Work function, density of states near the Fermi level and mean nearest-neighbour distance for a set of films that contain iridium

For this exercise we computed the work function, density of states near the Fermi level and mean nearest-neighbour distance of 10 films that contain iridium with PBE, using SIESTA, and collected the results in the following table.

```
crystal          crystal structure                     film  work function (eV)  DOS within 0.2 eV of the Fermi level (states/eV per atom)  mean nearest-neighbour distance (Å)
IrRu2Ge(110)                     –   8 Å, Ge at the surface               4.300                                                      1.339                                 2.66
IrTe2(10-11)             CdI2 type                    8.6 Å               4.780                                                      0.720                                 2.64
IrRu(110)                   P4/mmm                   11.4 Å               4.863                                                      1.258                                 2.64
NiIrRu2(110)                     –   8 Å, Ni at the surface               4.548                                                      1.476                                 2.54
TiAlCoIr(110)                    –   8 Å, Ti at the surface               4.139                                                      0.799                                 2.51
TiIrSi2(010)                P2_1/m                    6.0 Å               4.527                                                      0.704                                 2.43
NiIrGe2(100)                Pmn2_1                    7.3 Å               4.493                                                      0.647                                 2.42
NiPt2IrSi4(110)                  –   9 Å, Ir at the surface               4.916                                                      0.339                                 2.36
Ni2PtIrSi4(010)                  –  12 Å, Ir at the surface               4.384                                                      0.376                                 2.33
IrO2(110)                   rutile                    6.3 Å               5.804                                                      0.660                                 1.97
```

There is a general tendency in the table for the mean nearest-neighbour distance to increase as the density of states near the Fermi level increases. Contrary to this tendency, IrO2(110) has a higher density of states near the Fermi level than NiPt2IrSi4(110) (0.660 states/eV per atom against 0.339 states/eV per atom), while its mean nearest-neighbour distance is smaller (1.97 Å against 2.36 Å). The mean nearest-neighbour distance is largest for IrRu2Ge(110), at 2.66 Å, and smallest for IrO2(110), at 1.97 Å.